Table of Debye temperature, elastic constant C13 and lattice parameter c, calculated with SevenNet-l3i5 in SevenNet 0.13.0, covering 7 crystals of space group I-4 that contain carbon.

| crystal | elastic Debye temperature (K) | C13 (GPa) | c (Å) |
|---|---|---|---|
| Sn9C | 136.41 | 40 | 6.3073 |
| GeCO4 | 470.14 | 47 | 6.7332 |
| Si4PbC5 | 660.88 | 134 | 4.5637 |
| Si4SnC5 | 790.48 | 143 | 4.5227 |
| Si4GeC5 | 864.32 | 146 | 4.4318 |
| ZrSi4C5 | 709.54 | 150 | 4.4990 |
| HfSi4C5 | 622.27 | 154 | 4.4893 |

On the whole, crystals with a larger lattice parameter c have a lower Debye temperature, though not without exception. Si4SnC5 goes against this: its lattice parameter c is larger than that of HfSi4C5 (4.5227 Å against 4.4893 Å), yet its Debye temperature of 790.48 K is higher than the 622.27 K of HfSi4C5.

Si4GeC5 has the highest Debye temperature, at 864.32 K. Sn9C has the lowest, at 136.41 K. Replacing one element by the next one down its group lowers the Debye temperature each time: Si4GeC5 864.32 K, Si4SnC5 790.48 K, Si4PbC5 660.88 K.